Each row is one of 14 films that contain tellurium, with its calculated minimum direct gap, ionisation energy and electron affinity. The method was PBE, and the program was GPAW 26.7.0. All crystal structures had been relaxed with r2SCAN before these calculations.

| crystal | crystal structure | film | minimum direct gap (eV) | ionisation energy (eV) | electron affinity (eV) |
|---|---|---|---|---|---|
| HgCdTe2(11-20) | R3m | 9.4 Å | 1.038 | 5.1 | 4.02 |
| ZnCdTe2(11-20) | P3m1 | 4.4 Å | 2.676 | 5.5 | 2.86 |
| SnPb2Te2Se(100) | Imm2 | 8.9 Å | 0.544 | 4.4 | 3.83 |
| CdHgTeS(11-20) | P3m1 | 8.7 Å | 1.178 | 5.5 | 4.35 |
| ZnCd2Te3(100) | Imm2 | 4.5 Å | 2.302 | 5.3 | 3.01 |
| AuTeI(001) | P2_1/c | 7.1 Å | 1.326 | 5.7 | 4.44 |
| ZnCdTeSe(11-20) | R3m | 8.6 Å | 1.499 | 5.5 | 3.97 |
| Tl2CdGeTe4(100) | I-42m | 12.5 Å | 0.828 | 5.3 | 4.45 |
| MgTe(11-20) | wurtzite | 9.2 Å | 2.708 | 5.9 | 3.24 |
| Zn2TeSe(11-20) | R3m | 8.3 Å | 1.752 | 5.4 | 3.66 |
| GeSnTe2(010) | Cm | 12.9 Å | 0.780 | 4.7 | 4.04 |
| SnPbTeSe(100) | P4/nmm | 4.4 Å | 1.239 | 4.6 | 3.52 |
| MgHgTeSe(11-20) | R3m | 6.7 Å | 1.464 | 5.3 | 3.83 |
| MgCd2Te2Se(010) | Cm | 11.2 Å | 1.678 | 5.6 | 3.90 |

Ionisation energy and minimum direct gap go together, as a rule. A higher ionisation energy mostly comes with a larger minimum direct gap. Exceptions exist. Take AuTeI(001): its ionisation energy, 5.7 eV, is higher than that of ZnCd2Te3(100), 5.3 eV. Yet its minimum direct gap, 1.326 eV, is smaller than that of ZnCd2Te3(100), 2.302 eV. Split the table. The 3 crystals that contain tin average 4.6 eV in ionisation energy, the remaining ones 5.5 eV. The highest ionisation energy belongs to MgTe(11-20) (5.9 eV), and the lowest ionisation energy to SnPb2Te2Se(100) (4.4 eV).